For 15 crystals of space group Ia-3, the table reports the formation energy, volume per atom and density, computed at the MACE-MPA-0 level in MACE 0.3.16.

| crystal | formation energy (eV/atom) | volume per atom (Å³) | density (g/cm³) |
|---|---|---|---|
| Mg3P2 | -0.68 | 21.621 | 2.071 |
| Mg3As2 | -0.63 | 24.184 | 3.059 |
| Al2O3 | -3.15 | 9.002 | 3.761 |
| Zn3P2 | -0.18 | 18.910 | 4.533 |
| In2S3 | -0.51 | 23.471 | 4.610 |
| Y2O3 | -3.71 | 15.329 | 4.892 |
| Zn3As2 | -0.13 | 21.377 | 5.375 |
| Cd3P2 | -0.05 | 24.501 | 5.411 |
| In2Se3 | -0.45 | 27.483 | 5.638 |
| La2O3 | -3.63 | 18.513 | 5.845 |
| Cd3As2 | -0.08 | 27.125 | 5.964 |
| Ga2O3 | -1.99 | 10.303 | 6.042 |
| In2O3 | -1.75 | 13.654 | 6.753 |
| Gd2O3 | -3.64 | 15.976 | 7.535 |
| Hg3P2 | 0.25 | 25.426 | 8.669 |

The formation energy does not follow the density in any evident way within this set. Cd3As2 and Ga2O3 have nearly the same density (5.964 g/cm³ and 6.042 g/cm³) but clearly different values of the formation energy (-0.08 eV/atom and -1.99 eV/atom).